# Surface energy, work function, mean nearest-neighbour distance and density of states near the Fermi level across films that contain silver

The table below holds calculated values of surface energy, work function, mean nearest-neighbour distance and density of states near the Fermi level for 12 films that contain silver. All of them come from PBE runs in VASP.

```
crystal          crystal structure    film  surface energy (J/m²)  work function (eV)  mean nearest-neighbour distance (Å)  DOS within 0.2 eV of the Fermi level (states/eV per atom)
LiAg(10-10)                   R-3m   4.2 Å                    0.7               3.597                                2.750                                                        0.4
Li2AgP(0001)              P6_3/mmc  15.3 Å                    0.4               2.112                                2.522                                                        0.1
AlCuAg(11-20)                  R3m   7.2 Å                    0.9               4.388                                2.553                                                        0.4
Ag2Te(001)                  P2_1/c   3.9 Å                    0.2               4.057                                2.717                                                        0.1
InAg(11-20)                   P3m1   8.2 Å                    0.4               3.918                                2.878                                                        0.3
MgAlAg2(110)               Heusler   4.6 Å                    0.7               4.079                                2.794                                                        0.3
AgAu4(10-11)                  R-3m   5.0 Å                    0.8               5.149                                2.791                                                        0.3
CdAg2(010)                    Immm   8.3 Å                    0.8               4.096                                2.938                                                        0.4
AlNiAg(110)                   I4mm  10.6 Å                    1.2               4.641                                2.497                                                        0.5
MgNi2AgGe2(100)             Pmn2_1   4.0 Å                    1.0               4.113                                2.440                                                        0.6
AgAu(11-20)                WC type   5.8 Å                    0.9               4.557                                2.775                                                        0.4
AlAgRhRu(110)                F-43m   4.4 Å                    1.5               4.683                                2.594                                                        1.8
```

A higher surface energy tends to go with a higher density of states near the Fermi level. AgAu4(10-11) and LiAg(10-10) go against this tendency: AgAu4(10-11) has the higher surface energy (0.8 J/m² against 0.7 J/m²), yet its density of states near the Fermi level is lower (0.3 states/eV per atom against 0.4 states/eV per atom).

The mean surface energy is 1.1 J/m² for the 4 crystals that contain aluminium and 0.7 J/m² for all others. The surface energy ranges from 0.2 J/m² for Ag2Te(001) to 1.5 J/m² for AlAgRhRu(110).